### The reflectance at 589 nm and extinction coefficient at 589 nm of crystals that contain aluminium

This table covers 7 crystals that contain aluminium. The reflectance at 589 nm and extinction coefficient at 589 nm shown for each were computed with PBEsol, and the runs were done in Elk 10.4.9. The structures used here come from an earlier relaxation with r2SCAN.

```
crystal    structure  reflectance at 589 nm (%)  extinction coefficient at 589 nm
Lu2YAlN       P4/mmm                       57.3                              3.54
Ta3NbAl12      Im-3m                       53.3                              2.74
Al2Mo3        P4/mbm                       49.9                              2.58
La2ScAlO6        R-3                       16.1                              0.00
Ti3NbAl12      Im-3m                       49.1                              2.75
Y3AlN          Pm-3m                       57.7                              3.57
La2AlInO6        R-3                       15.5                              0.00
```

On the whole, a higher reflectance at 589 nm goes with a higher extinction coefficient at 589 nm, but not in every case. Compare Ta3NbAl12 and Ti3NbAl12. The reflectance at 589 nm is higher for Ta3NbAl12 (53.3 % against 49.1 %), but the extinction coefficient at 589 nm of Ta3NbAl12 is lower (2.74 against 2.75), contrary to the trend. The reflectance at 589 nm spans from 15.5 % for La2AlInO6 to 57.7 % for Y3AlN.